### Calculated values of minimum direct gap, ionisation energy and electron affinity for films with (11-20) faces

The minimum direct gap, ionisation energy and electron affinity of 6 films with (11-20) faces were computed at the PBE+D3 level with GPAW 26.7.0. The table below gives the results. The crystal structures had been relaxed with LDA before these calculations.

\begin{tabular}{lrrrrr}
\hline
crystal & crystal structure & film & minimum direct gap (eV) & ionisation energy (eV) & electron affinity (eV) \\
\hline
MgSnO3(11-20) & R-3 & 5.2 Å & 2.1 & 6.83 & 4.767 \\
Al2Ga2In2As5N(11-20) & – & 8 Å, N at the surface & 1.0 & 5.04 & 4.078 \\
Al2Ga2In2As5P(11-20) & – & 8 Å, P at the surface & 1.4 & 5.16 & 4.031 \\
AlGaInAs3(11-20) & – & 8 Å, As at the surface & 1.4 & 5.07 & 3.990 \\
Al2Ga2In2SbAs5(11-20) & – & 8 Å, Sb at the surface & 1.4 & 4.94 & 3.953 \\
MgSiO3(11-20) & R-3 & 4.7 Å & 3.9 & 6.68 & 2.816 \\
\hline
\end{tabular}

Crystals with a larger minimum direct gap mostly had a higher ionisation energy as well. Al2Ga2In2SbAs5(11-20) and Al2Ga2In2As5N(11-20) went against this tendency. Al2Ga2In2SbAs5(11-20) had the larger minimum direct gap (1.4 eV against 1.0 eV), yet its ionisation energy (4.94 eV) was lower than that of Al2Ga2In2As5N(11-20) (5.04 eV). The largest minimum direct gap in the table belonged to MgSiO3(11-20) (3.9 eV), the smallest to Al2Ga2In2As5N(11-20) (1.0 eV).